The following table contains the density and volume per atom of 9 crystals that contain mercury. None of the values are measured. They were obtained from calculations with RPBE+D3 in VASP 6.6.1. The column for mean atomic mass comes from the chemical formula alone and not from the calculations.

```
crystal         structure  density (g/cm³)  mean atomic mass (u)  volume per atom (Å³)
Hg4SeS3             P-43m            7.447                   122                  27.2
Hg2SeS              P-4m2            7.545                   128                  28.2
Mg2Hg4Te3Se3         P3m1            6.358                   123                  32.0
HgS           zinc blende            7.337                   116                  26.3
Cd3HgTe4            P-43m            6.063                   131                  35.9
Hg4Se3S             P-43m            7.628                   134                  29.2
HgSe          zinc blende            7.697                   140                  30.2
Cd3HgSe4            P-43m            6.012                   107                  29.5
Cd3HgS4             P-43m            5.361                    83                  25.8
```

- The density and the mean atomic mass tend to rise together: most crystals with a higher density also have a higher mean atomic mass.
- The comparison of Hg4SeS3 with Cd3HgTe4 runs against this pattern. Although Hg4SeS3 has a higher density (7.447 g/cm³ versus 6.063 g/cm³), its mean atomic mass of 122 u is lower than that of Cd3HgTe4 (131 u).
- Cd3HgTe4 has heavier atoms than Hg4SeS3, yet it is less dense. The reason is the volume per atom, which is 35.9 Å³ for Cd3HgTe4 against 27.2 Å³ for Hg4SeS3.
- The values of density span the interval between Cd3HgS4, at 5.361 g/cm³, and HgSe, at 7.697 g/cm³.